A comparison of density of states near the Fermi level and work function across films that contain carbon

For 6 films that contain carbon, we collect here the density of states near the Fermi level and work function as obtained from BEEF-vdW calculations carried out in VASP. The crystal structures entering these calculations had been relaxed with r2SCAN in a prior step.

\begin{tabular}{lrrrr}
\hline
crystal & crystal structure & film & DOS within 0.2 eV of the Fermi level (states/eV per atom) & work function (eV) \\
\hline
Zr3NbC2N2(11-20) & R-3m & 8.1 Å & 0.452 & 3.292 \\
Zr2TaSiC4(11-20) & P3m1 & 8.5 Å & 0.298 & 3.540 \\
TiTaCN(11-20) & R3m & 6.1 Å & 0.465 & 4.048 \\
HfNb2MoC4(010) & C2/m & 4.7 Å & 0.611 & 4.232 \\
Ta2AlC(10-10) & P6\_3/mmc & 13.3 Å & 0.474 & 4.414 \\
TiMoC2(10-10) & R-3m & 4.4 Å & 0.541 & 4.572 \\
\hline
\end{tabular}

The highest density of states near the Fermi level in the table belongs to HfNb2MoC4(010) (0.611 states/eV per atom), and the lowest to Zr2TaSiC4(11-20) (0.298 states/eV per atom). Crystals with a larger work function tend to have a higher density of states near the Fermi level as well. An example of an exception is provided by Zr2TaSiC4(11-20) and Zr3NbC2N2(11-20). The work function is larger for Zr2TaSiC4(11-20) (3.540 eV) than for Zr3NbC2N2(11-20) (3.292 eV), but the density of states near the Fermi level is lower for Zr2TaSiC4(11-20), at 0.298 states/eV per atom against 0.452 states/eV per atom. For the 3 entries that contain tantalum, the mean density of states near the Fermi level comes to 0.412 states/eV per atom. The other entries average 0.535 states/eV per atom.